Results for films with (110) faces: electron affinity, ionisation energy and band gap

Here we turn to 8 films with (110) faces. Their electron affinity, ionisation energy and band gap, as listed in the table, come from calculations with rev-vdW-DF2 performed in VASP. Before these calculations, all structures were relaxed with PBEsol.

```
crystal      crystal structure                    film  electron affinity (eV)  ionisation energy (eV)  band gap (eV)
KH(110)              rock salt                   4.0 Å                   1.405                   3.629           2.22
YAl2N3(110)             Cmc2_1                  15.0 Å                   2.115                   4.010           1.90
Pb2TeS(110)             P4/mmm                   9.4 Å                   4.262                   4.418           0.16
GaAs(110)          zinc blende                  12.1 Å                   4.183                   5.050           0.87
Si(110)                diamond         3.8 Å, H-capped                   3.093                   5.267           2.17
ZnSnP2(110)              I-42d                   8.0 Å                   4.674                   5.314           0.64
GaP(110)                     –  10 Å, P at the surface                   4.553                   5.473           0.92
ZnSe(110)          zinc blende                  17.9 Å                   4.259                   5.791           1.53
```

A larger electron affinity generally goes along with a higher ionisation energy in this table. Counter to this trend, the electron affinity of Pb2TeS(110) (4.262 eV) is larger than that of Si(110) (3.093 eV), and yet the ionisation energy of Pb2TeS(110) (4.418 eV) is lower than that of Si(110) (5.267 eV).